Crystals of space group Pm: longitudinal speed of sound and minimum optical phonon frequency

All values in the table are calculated results: the longitudinal speed of sound and minimum optical phonon frequency of 11 crystals of space group Pm, obtained with MACE-MPA-0 in MACE 0.3.16.

```
crystal	longitudinal speed of sound (km/s)	min. optical phonon at Γ (cm⁻¹)
Cd4Te2SeS	3.3	34.7
Ti5Ni4Pt4Ge3	4.3	48.9
NiPt3Si2Ge2	4.5	49.5
Ni4Pt4Si5Ge3	4.9	53.2
TiCdH2O4	5.8	95.8
V3CoNi3Si	5.8	91.2
NiPdSi2	5.9	89.5
Nb3Ni4WSi4	6.4	100.1
Hf2Ta3NbC6	7.1	101.4
ScAl2InN4	7.4	114.2
FeCo2NiB4	7.6	160.8
```

In general, the longitudinal speed of sound and the minimum optical phonon frequency go up together, although not in every case. NiPdSi2 and TiCdH2O4 depart from this pattern. The longitudinal speed of sound is higher for NiPdSi2 (5.9 km/s) than for TiCdH2O4 (5.8 km/s), yet the minimum optical phonon frequency of NiPdSi2, at 89.5 cm⁻¹, is lower than the 95.8 cm⁻¹ found for TiCdH2O4. For the 3 crystals in the table that contain germanium, the mean minimum optical phonon frequency comes to 50.5 cm⁻¹. For all the others it is 98.5 cm⁻¹. FeCo2NiB4 comes out with the highest minimum optical phonon frequency in the table, 160.8 cm⁻¹, while Cd4Te2SeS has the lowest, 34.7 cm⁻¹.